For 11 crystals of space group Cm, the band gaps were calculated with GFN1-xTB using tblite 0.8.0, and the results are collected in the following table. The atomic positions and cell shapes were optimized in advance with another method, PBE+D3(BJ). The mean atomic mass is derived from the composition given by the formula, not from any calculation.

```json
[
  {"crystal": "VMo3SeS7", "mean atomic mass (u)": 53.5, "band gap (eV)": 0.0},
  {"crystal": "GaB3P2N2", "mean atomic mass (u)": 24.0, "band gap (eV)": 0.0},
  {"crystal": "ReW2MoS8", "mean atomic mass (u)": 75.5, "band gap (eV)": 0.0},
  {"crystal": "AlB5P3N3", "mean atomic mass (u)": 18.0, "band gap (eV)": 0.6},
  {"crystal": "MoSeS", "mean atomic mass (u)": 69.0, "band gap (eV)": 1.3},
  {"crystal": "WMo3Se4S4", "mean atomic mass (u)": 76.3, "band gap (eV)": 1.4},
  {"crystal": "WMoSeS3", "mean atomic mass (u)": 75.8, "band gap (eV)": 1.6},
  {"crystal": "WMo3Se3S5", "mean atomic mass (u)": 72.4, "band gap (eV)": 1.6},
  {"crystal": "W4Se7S", "mean atomic mass (u)": 110.0, "band gap (eV)": 1.6},
  {"crystal": "W3MoSe2S6", "mean atomic mass (u)": 83.1, "band gap (eV)": 1.8},
  {"crystal": "W2MoSeS5", "mean atomic mass (u)": 78.1, "band gap (eV)": 1.9}
]
```

The crystals ReW2MoS8 and WMoSeS3 have nearly the same mean atomic mass (75.5 u and 75.8 u), but clearly different values of band gap (0.0 eV and 1.6 eV). The mean atomic mass and the band gap tend to rise together: most crystals with a higher mean atomic mass also have a larger band gap.

A case that does not fit is that of VMo3SeS7 and AlB5P3N3. The mean atomic mass is 53.5 u for VMo3SeS7 and 18.0 u for AlB5P3N3, and the band gap is 0.0 eV and 0.6 eV, so the crystal with the higher mean atomic mass here has the smaller band gap. ReW2MoS8 also departs from the tendency. Its mean atomic mass of 75.5 u is higher than the 69.0 u of MoSeS, yet its band gap, 0.0 eV, is smaller than that of MoSeS, which is 1.3 eV. Averaged over the 8 crystals that contain selenium, the band gap is 1.4 eV. For the remaining crystals the mean is 0.2 eV.